How crystals that contain rubidium compare in band gaps

Using HSE06@PBE as implemented in GPAW, we computed the band gaps of 10 crystals that contain rubidium, and the table shows them side by side. These calculations start from structures that had already been relaxed with PBEsol. No calculation is behind the mean atomic mass. The formula of each crystal determines it.

\begin{tabular}{lrr}
\hline
crystal & band gap (eV) & mean atomic mass (u) \\
\hline
Rb2HgSnTe4 (I-42m) & 1.16 & 125.1 \\
Cs2RbCl3 (P-3m1) & 6.57 & 76.3 \\
RbAuBr4 (P2\_1/c) & 2.56 & 100.3 \\
RbLaO2 (R-3m) & 4.93 & 64.1 \\
Rb2AlInSe4 (I-42m) & 3.07 & 78.6 \\
Cs3RbO2 (Pn-3m) & 3.09 & 86.0 \\
RbGeCl3 (P2\_1/m) & 4.51 & 52.9 \\
Rb2S (P6\_3/mmc) & 3.17 & 67.7 \\
Rb2BrCl (P4/mmm) & 5.75 & 71.6 \\
RbNaF2 (P4/mmm) & 6.85 & 36.6 \\
\hline
\end{tabular}

Of all the crystals listed, RbNaF2 has the largest band gap (6.85 eV) and Rb2HgSnTe4 the smallest band gap (1.16 eV). Sorting the table by mean atomic mass reveals a broad trend: crystals with a higher mean atomic mass mostly have a smaller band gap. Cs2RbCl3 and RbGeCl3 do not fit the pattern. The mean atomic mass of Cs2RbCl3, 76.3 u, is higher than that of RbGeCl3, 52.9 u, but its band gap is larger: 6.57 eV versus 4.51 eV. The 3 crystals that contain chlorine have a mean band gap of 5.61 eV, against 3.55 eV for the rest.